Table of volume per atom and elastic constant C13 for crystals of space group R3m

MACE 0.3.16 calculations with MACE-MPA-0+D3(BJ) supplied the volume per atom and elastic constant C13 of the 15 crystals of space group R3m tabulated below.

| crystal | volume per atom (Å³) | C13 (GPa) |
|---|---|---|
| YSc3AlN5 | 11.25 | 94.97 |
| YSc3GaN5 | 11.45 | 97.85 |
| ZnGeN2 | 11.85 | 75.71 |
| YSc3InN5 | 12.15 | 95.81 |
| YSc2InN4 | 12.36 | 92.97 |
| ScInN2 | 15.05 | 84.45 |
| Hf2BrN2Cl | 17.47 | 16.93 |
| Ga5SbAs2P2 | 22.80 | 44.31 |
| AgBiPI | 26.10 | 34.59 |
| SiPbAsP | 26.36 | 8.54 |
| Al4GaSb4P | 26.86 | 39.79 |
| Zn2Be3Cd2Te7 | 27.26 | 34.42 |
| ScSb3Te4Se2 | 28.97 | 21.17 |
| Ga2In2Sb3As | 30.22 | 30.55 |
| AlGa2In2Sb5 | 31.06 | 29.62 |

Of the crystals listed, YSc3GaN5 has the highest elastic constant C13, 97.85 GPa, and SiPbAsP the lowest, 8.54 GPa. A higher elastic constant C13 goes, on the whole, with a smaller volume per atom. Al4GaSb4P runs against this tendency: its elastic constant C13 of 39.79 GPa is higher than that of Hf2BrN2Cl (16.93 GPa), yet its volume per atom, 26.86 Å³, is larger than the 17.47 Å³ of Hf2BrN2Cl. Down one group of the periodic table, with only one element changed, the elastic constant C13 does not change in one direction: YSc3AlN5 94.97 GPa, YSc3GaN5 97.85 GPa, YSc3InN5 95.81 GPa. Among the 4 crystals that contain yttrium, the elastic constant C13 averages 95.40 GPa. The remaining crystals average 38.19 GPa.